We calculated the density of states near the Fermi level and work function of 13 films that contain tin with r2SCAN in VASP 6.6.1. The table collects the results. Before the calculations, each structure was relaxed with PBEsol.

| crystal | crystal structure | film | DOS within 0.2 eV of the Fermi level (states/eV per atom) | work function (eV) |
|---|---|---|---|---|
| CuAuSn2(010) | Imm2 | 15.7 Å | 0.42 | 4.606 |
| MnSn2(101) | I4/mcm | 4.1 Å | 0.62 | 4.242 |
| ZnNiSn2(10-10) | P-3m1 | 14.4 Å | 0.40 | 4.473 |
| PdSn4(001) | Ccce | 12.8 Å | 0.43 | 4.383 |
| Na6ZnSn2(010) | C2/m | 8.1 Å | 0.36 | 3.196 |
| AuSn(10-10) | NiAs type | 15.0 Å | 0.41 | 4.319 |
| SnAs(110) | – | 12 Å, Sn at the surface | 0.39 | 4.600 |
| CoCuSn2(10-10) | P-3m1 | 13.8 Å | 0.63 | 4.302 |
| MnCu2Sn(001) | Cmcm | 6.5 Å | 0.39 | 4.406 |
| SnPb3(0001) | P6_3/mmc | 8.5 Å | 0.89 | 3.889 |
| Rh2IrSn(100) | I4/mmm | 4.0 Å | 1.06 | 4.607 |
| InAg2Sn(010) | P2_1/m | 7.4 Å | 0.39 | 4.289 |
| SnP3(10-11) | R-3m | 16.3 Å | 0.17 | 4.676 |

In the table, the highest density of states near the Fermi level belongs to Rh2IrSn(100) (1.06 states/eV per atom) and the lowest density of states near the Fermi level to SnP3(10-11) (0.17 states/eV per atom). For these crystals, work function and density of states near the Fermi level are not clearly related. CuAuSn2(010) and Rh2IrSn(100) have nearly the same work function (4.606 eV and 4.607 eV) but clearly different values of density of states near the Fermi level (0.42 states/eV per atom and 1.06 states/eV per atom).